**Elastic constant C11, volume per atom, Young's modulus and elastic constant C33 for a set of crystals that contain sulfur**

Below are the calculated elastic constant C11, volume per atom, Young's modulus and elastic constant C33 of 11 crystals that contain sulfur. All values were obtained with PET-MAD-S 1.6 in UPET 0.3.1.

```
crystal            C11 (GPa)  volume per atom (Å³)  Young's modulus (GPa)  C33 (GPa)
Ag2HgGeS4 (I-4)        66.27                 23.26                   37.3       62.1
YCuS2 (I-42d)          69.46                 23.06                   23.0       95.0
Mg6TeSe2S3 (P3m1)      75.87                 25.54                   48.2       75.3
Mg4CdS5 (R3m)          86.13                 23.23                   52.0       93.6
Zn3Cd5SeS7 (R3m)       91.05                 23.52                   53.8      113.7
TaCu3S4 (I-42m)       100.25                 18.64                   55.8      100.3
Zn3CdS4 (P3m1)        105.62                 20.95                   71.4      134.1
As3Se2S (P-3m1)       108.49                 20.50                   57.7       77.8
Tl2CS (R-3m)          126.16                 19.28                   87.2      145.8
CaMgS2 (P4/mmm)       128.12                 20.59                  112.9      141.9
Be5TeS4 (I-4m2)       167.38                 15.89                  137.9      134.0
```

At 167.38 GPa, the elastic constant C11 of Be5TeS4 is the highest in the set. That of Ag2HgGeS4, 66.27 GPa, is the lowest. Crystals with a higher Young's modulus tend to have a higher elastic constant C11. The tendency does not hold for Ag2HgGeS4 and YCuS2. The Young's modulus of Ag2HgGeS4 is higher, 37.3 GPa against 23.0 GPa, but its elastic constant C11, 66.27 GPa, is lower than that of YCuS2, 69.46 GPa.